Crystals that contain niobium, with calculated density of states near the Fermi level and net spin moment per atom

This page collects calculated values of density of states near the Fermi level and net spin moment per atom for 6 crystals that contain niobium. All calculations were carried out in SIESTA 5.4.2 with revPBE.

```
crystal    structure  DOS within 0.2 eV of the Fermi level (states/eV per atom)  net moment per atom (μB)
NbVSe4          Cmmm                                                      0.738                      0.29
Ca2NbRuO6       I4/m                                                      0.371                      0.10
NbVO4           Cmmm                                                      0.579                      0.33
Sr2NbRuO6       I4/m                                                      0.337                      0.10
NbCr3N4       P4/mmm                                                      0.401                      1.01
Ba2NbRuO6      Fm-3m                                                      0.349                      0.10
```

Averaged over the 3 crystals that contain ruthenium, the net spin moment per atom is 0.10 μB. The remaining crystals average 0.54 μB. In general, the density of states near the Fermi level rises with the net spin moment per atom, though not in every case. NbCr3N4 and NbVSe4 run counter to this tendency. NbCr3N4 has the larger net spin moment per atom of the two, 1.01 μB against 0.29 μB, but a lower density of states near the Fermi level, 0.401 states/eV per atom against 0.738 states/eV per atom.